**Calculated volume per atom, formation energy and density of crystals of space group I4/mmm**

Here we look at 10 crystals of space group I4/mmm. Their volume per atom, formation energy and density were calculated in VASP 6.6.1 with PBE, and the table below shows the results. The mean atomic mass is included for comparison. It follows from the formula rather than from any calculation.

```
crystal,volume per atom (Å³),formation energy (eV/atom),mean atomic mass (u),density (g/cm³)
Dy2TeO2,19.814,-2.818,96.92,8.1
Sr2CuO4,13.498,-1.800,43.25,5.3
BaSrAs,35.819,-0.803,99.96,4.6
Al2InN3,10.213,-0.493,35.13,5.7
Cd2SnS3,22.168,-0.452,73.28,5.5
TaMn4Al8,13.858,-0.247,47.43,5.7
Zr2Cu,19.506,-0.144,82.00,7.0
LuPb2,28.857,-0.126,196.46,11.3
Pt3As,16.267,-0.039,165.04,16.8
Fe2CoNi2,11.391,-0.026,57.60,8.4
```

The formation energy is highest for Fe2CoNi2, at -0.026 eV/atom, and lowest for Dy2TeO2, at -2.818 eV/atom. If you plot the density against the formation energy, most points follow a rising trend, so a higher formation energy usually means a higher density. Not every pair follows the trend. Compare Cd2SnS3 and Dy2TeO2: the formation energy is -0.452 eV/atom for Cd2SnS3 and -2.818 eV/atom for Dy2TeO2, while the density is 5.5 g/cm³ and 8.1 g/cm³, so here the density is lower for the crystal whose formation energy is higher. With PBE, volumes tend to come out slightly larger than measured, so the resulting densities are slightly too low.